### Calculated surface energy and mean nearest-neighbour distance for films with (101) faces

SevenNet-0+D3(BJ) calculations with SevenNet were performed for 9 films with (101) faces, and the resulting surface energy and mean nearest-neighbour distance are given in the table.

```json
[
  {"crystal": "BeO(101)", "crystal structure": "P4_2/mnm", "film": "11.6 Å", "surface energy (J/m²)": 2.02, "mean nearest-neighbour distance (Å)": 1.574},
  {"crystal": "Ca4SiGe(101)", "crystal structure": "P4/mmm", "film": "8.2 Å", "surface energy (J/m²)": 0.59, "mean nearest-neighbour distance (Å)": 3.047},
  {"crystal": "ZrO2(101)", "crystal structure": "P4_2/nmc", "film": "5.9 Å", "surface energy (J/m²)": 1.24, "mean nearest-neighbour distance (Å)": 2.115},
  {"crystal": "TiO2(101)", "crystal structure": "P4_2/mnm", "film": "9.9 Å", "surface energy (J/m²)": 1.21, "mean nearest-neighbour distance (Å)": 1.849},
  {"crystal": "MgZnO2(101)", "crystal structure": "I4_1/amd", "film": "7.7 Å", "surface energy (J/m²)": 1.65, "mean nearest-neighbour distance (Å)": 2.038},
  {"crystal": "SnO2(101)", "crystal structure": "rutile", "film": "8.0 Å", "surface energy (J/m²)": 1.63, "mean nearest-neighbour distance (Å)": 2.050},
  {"crystal": "Ba3In2O6(101)", "crystal structure": "I4/mmm", "film": "4.1 Å", "surface energy (J/m²)": 0.81, "mean nearest-neighbour distance (Å)": 2.264},
  {"crystal": "Li4WO4(101)", "crystal structure": "I4/m", "film": "8.7 Å", "surface energy (J/m²)": 0.68, "mean nearest-neighbour distance (Å)": 1.894},
  {"crystal": "Bi2SeO2(101)", "crystal structure": "I4/mmm", "film": "3.7 Å", "surface energy (J/m²)": 0.63, "mean nearest-neighbour distance (Å)": 2.314}
]
```

As a general tendency, crystals whose surface energy is higher have a smaller mean nearest-neighbour distance. An exception is provided by ZrO2(101) and Li4WO4(101): ZrO2(101) has the higher surface energy (1.24 J/m² against 0.68 J/m²), yet its mean nearest-neighbour distance is larger (2.115 Å against 1.894 Å). MgZnO2(101) and TiO2(101) do not follow the tendency either. With 1.65 J/m² against 1.21 J/m², the surface energy of MgZnO2(101) is higher, but its mean nearest-neighbour distance is larger (2.038 Å against 1.849 Å).